This table holds calculated formation energies for 6 crystals of space group R3m. The method is rev-vdW-DF2, the program CP2K 2026.2. The mean atomic mass is not a calculated result but follows from the formula.

| crystal | formation energy (eV/atom) | mean atomic mass (u) |
|---|---|---|
| Ge2Bi2Te5 | -0.17 | 133 |
| Ge2Sb2Te5 | -0.11 | 114 |
| Ga2Ge2Te5 | -0.16 | 103 |
| LiInTe2 | -0.55 | 94 |
| LiGaTe2 | -0.53 | 83 |
| LiAlTe2 | -0.63 | 72 |

As a rule, where the formation energy is higher, the mean atomic mass is higher too. Ge2Sb2Te5 and Ge2Bi2Te5 run against this: Ge2Sb2Te5 has the higher formation energy (-0.11 eV/atom against -0.17 eV/atom), yet its mean atomic mass is lower (114 u against 133 u). The mean formation energy is -0.15 eV/atom among the 3 crystals that contain germanium and -0.57 eV/atom among the rest.